Table of crystals of three elements: density and mean nearest-neighbour distance

Below, the density and mean nearest-neighbour distance of 18 crystals of three elements are shown. These values were obtained from PW91 calculations in SIESTA 5.4.2. The column of mean atomic mass comes from the formula, not from the calculations.

```
crystal   structure  mean atomic mass (u)  density (g/cm³)  mean nearest-neighbour distance (Å)
Hf4CN2         Cmme                 107.7            13.00                               2.2500
ZrHf5C6        C2/m                  88.0            11.53                               2.3257
Cu2AgSb        P3m1                  89.2             8.44                               2.6355
HfNbV4         R-3m                  79.2             8.31                               2.6767
AuPO2          R-3m                  65.0             7.94                               2.1095
La2Hf2O7      Fd-3m                  67.9             7.80                               2.1695
LuNbO4         P2_1                  55.3             7.68                               2.0279
CrAuS2          R3m                  78.3             7.08                               2.3830
HgCdSe2        P3m1                 117.7             6.62                               2.6732
Sc3PbC        Pm-3m                  70.8             6.19                               2.4701
BaZn2P2      I4/mmm                  66.0             5.16                               2.6633
ScInN2         P3m1                  46.9             5.06                               2.1324
ZnSiO3         C2/m                  28.3             4.79                               1.7824
LiSbSe2      P2_1/m                  71.7             4.76                               2.7018
NbPO5        P4/nmm                  29.1             3.91                               1.6198
LiNbO3          R3m                  29.6             3.88                               1.9199
Al2AsP        P-4m2                  40.0             2.95                               2.4304
V3GaO6           R3                  31.9             2.58                               1.7605
```

Crystals with a larger mean nearest-neighbour distance mostly have a higher mean atomic mass as well. This is a tendency, not a strict rule. BaZn2P2 is an exception. Its mean nearest-neighbour distance is larger than that of Hf4CN2 (2.6633 Å against 2.2500 Å). Yet its mean atomic mass, 66.0 u, is lower than that of Hf4CN2, 107.7 u. A close pair in mean nearest-neighbour distance is formed by HgCdSe2 and BaZn2P2, with 2.6732 Å and 2.6633 Å. In mean atomic mass they are clearly apart: 117.7 u and 66.0 u.